For 11 crystals of three elements, the formation energy, density and volume per atom given below were calculated with PBE using VASP 6.6.1. Unlike the other columns, the mean atomic mass comes directly from the formula, not from the calculations. Volumes from PBE tend to be a little larger than measured ones, which makes the densities slightly too low.

| crystal | structure | mean atomic mass (u) | formation energy (eV/atom) | density (g/cm³) | volume per atom (Å³) |
|---|---|---|---|---|---|
| Cs2PdI6 | I4/mmm | 125.96 | -0.924 | 4.7 | 44.3 |
| Ag5PdSn2 | Pmm2 | 110.40 | -0.102 | 9.8 | 18.8 |
| GaSn2N | P6_3/mmc | 80.29 | 0.327 | 6.8 | 19.7 |
| In3AsP2 | Cm | 80.22 | -0.230 | 4.8 | 27.5 |
| HfTa3O8 | C2/m | 70.78 | -2.774 | 9.6 | 12.2 |
| Zr2TaC3 | P-3m1 | 66.57 | -0.865 | 8.9 | 12.4 |
| ScHf3Al12 | P4mm | 56.51 | -0.407 | 5.4 | 17.3 |
| Ti2AlRh | P4/mmm | 56.41 | -0.522 | 6.0 | 15.6 |
| BeFeNi2 | P4/mmm | 45.56 | -0.250 | 7.5 | 10.1 |
| ZrV2N3 | P-3m1 | 39.19 | -1.160 | 6.6 | 9.9 |
| MgNb2O6 | P-42_1m | 34.01 | -2.746 | 4.8 | 11.8 |

Crystals with a higher mean atomic mass mostly have a larger volume per atom as well. For Ag5PdSn2 and In3AsP2, the mean atomic mass is 110.40 u and 80.22 u, and the volume per atom is 18.8 Å³ and 27.5 Å³. Here the crystal with the higher mean atomic mass has the smaller volume per atom, against the tendency.